The following table holds 15 silicon vacancies. For each of them the maximum atomic spin moment and gap between filled and empty levels were calculated with r2SCAN, and the program used was VASP. The atomic positions and cell shapes come from an earlier relaxation with PBEsol.

| crystal | crystal structure | defect | max. spin moment of an atom (μB) | gap between filled and empty levels (eV) |
|---|---|---|---|---|
| SiO2 | Fddd | Si vacancy, cell of 35 atoms | 0.85 | 0.64 |
| Si3SnO8 | C2 | Si vacancy (site 2 of 2), cell of 23 atoms | 0.80 | 1.14 |
| Si4GeSnN8 | Pm | Si vacancy (site 1 of 4), cell of 27 atoms | 0.80 | 0.12 |
| ZrHfSi2O8 | I-4m2 | Si vacancy (site 1 of 2), cell of 35 atoms | 0.76 | 0.08 |
| Si3N4 | P6_3/m | Si vacancy, cell of 27 atoms | 0.73 | 0.00 |
| Si2CN4 | Aea2 | Si vacancy, cell of 27 atoms | 0.63 | 0.61 |
| MgSiN2 | Pna2_1 | Si vacancy, cell of 31 atoms | 0.58 | 0.40 |
| Si3Ge3N8 | R3 | Si vacancy, cell of 27 atoms | 0.56 | 0.59 |
| Si3GeO8 | Cmmm | Si vacancy (site 2 of 2), cell of 23 atoms | 0.56 | 0.00 |
| SiGeO4 | P-42_1m | Si vacancy, cell of 23 atoms | 0.54 | 0.00 |
| Si2GeN4 | Cc | Si vacancy (site 1 of 2), cell of 27 atoms | 0.53 | 0.49 |
| Si5GeN8 | R-3m | Si vacancy (4-fold site), cell of 27 atoms | 0.51 | 0.00 |
| SiC | wurtzite | Si vacancy, cell of 47 atoms | 0.26 | 0.00 |
| Si | diamond | Si vacancy, cell of 31 atoms | 0.14 | 0.00 |
| SiGe7 | P3m1 | Si vacancy, cell of 31 atoms | 0.00 | 0.00 |

As a rule of thumb, a larger gap between filled and empty levels goes with a larger maximum atomic spin moment in this table, with some exceptions. One exception: the Si vacancy in Si2GeN4 has a larger gap between filled and empty levels than the Si vacancy in Si3N4 (0.49 eV against 0.00 eV), while its maximum atomic spin moment is smaller (0.53 μB against 0.73 μB). A further exception is found for the Si vacancy in Si3Ge3N8 and the Si vacancy in ZrHfSi2O8. The gap between filled and empty levels of the Si vacancy in Si3Ge3N8 is larger (0.59 eV against 0.08 eV), but its maximum atomic spin moment of 0.56 μB is smaller than the 0.76 μB of the Si vacancy in ZrHfSi2O8.